# Crystals of three elements: effective electron mass, band gap and volume per atom

We calculated the effective electron mass, band gap and volume per atom for 10 crystals of three elements with PBEsol in the unnamed plane-wave code, and the results are listed below. Unlike the other columns, the mean atomic mass is not calculated from the crystal structure but from the formula alone.

| crystal | structure | electron mass (mₑ) | band gap (eV) | mean atomic mass (u) | volume per atom (Å³) |
|---|---|---|---|---|---|
| NbBiO4 | Pnna | 0.971 | 2.971 | 60.98 | 13.807 |
| Hf2SnO6 | P-3m1 | 0.566 | 2.589 | 63.52 | 10.793 |
| SnSiO3 | P2/c | 0.352 | 2.259 | 38.96 | 13.305 |
| K7LiO4 | P-43m | 0.406 | 1.867 | 28.72 | 19.791 |
| Cd3Br4F2 | I4/mmm | 0.260 | 1.744 | 77.20 | 29.542 |
| In2TeS2 | I4_1md | 0.207 | 1.540 | 84.27 | 31.102 |
| AlInS3 | R32 | 0.135 | 1.487 | 47.60 | 19.459 |
| Ba3Ga2O6 | I4/mmm | 0.343 | 0.960 | 58.86 | 15.166 |
| Cd2As3I | C2/c | 0.248 | 0.754 | 96.08 | 26.193 |
| InCuO2 | R-3m | 0.499 | 0.371 | 52.59 | 13.636 |

The effective electron mass runs from 0.135 mₑ for AlInS3 up to 0.971 mₑ for NbBiO4. Crystals with a larger volume per atom mostly have a smaller effective electron mass. Here is one case that does not fit: the volume per atom is 29.542 Å³ for Cd3Br4F2 and 19.459 Å³ for AlInS3, while the effective electron mass is 0.260 mₑ for Cd3Br4F2 and 0.135 mₑ for AlInS3, so Cd3Br4F2 has the larger effective electron mass of the two. The 6 crystals that contain oxygen have a mean effective electron mass of 0.523 mₑ. For the others, the mean is 0.212 mₑ.